Listed here are effective electron mass and band gap for 6 crystals that contain nitrogen. The values were obtained from calculations with LDA in FLEUR. The geometries used here were obtained from an earlier relaxation with r2SCAN.

\begin{tabular}{lrr}
\hline
crystal & electron mass (mₑ) & band gap (eV) \\
\hline
ThBrN (P4/nmm) & 0.8 & 2.53 \\
GaInN2 (P3m1) & 0.1 & 0.33 \\
Sr2NCl (R-3m) & 0.5 & 1.78 \\
InBN2 (P-4m2) & 0.2 & 0.82 \\
Sc2Al3InN6 (C2/m) & 0.3 & 1.97 \\
NaNbN2 (R-3m) & 0.6 & 0.99 \\
\hline
\end{tabular}

ThBrN shows the largest band gap of the table and GaInN2 the smallest. In general, the band gap is larger where the effective electron mass is larger. One exception is given by NaNbN2 and Sc2Al3InN6, with values of effective electron mass of 0.6 mₑ and 0.3 mₑ and values of band gap of 0.99 eV and 1.97 eV. Here the crystal with the larger effective electron mass, NaNbN2, has the smaller band gap. Among the listed crystals, 3 contain indium. Their mean band gap is 1.04 eV, compared with 1.77 eV for the rest.

The band gaps from LDA are usually smaller than the measured values.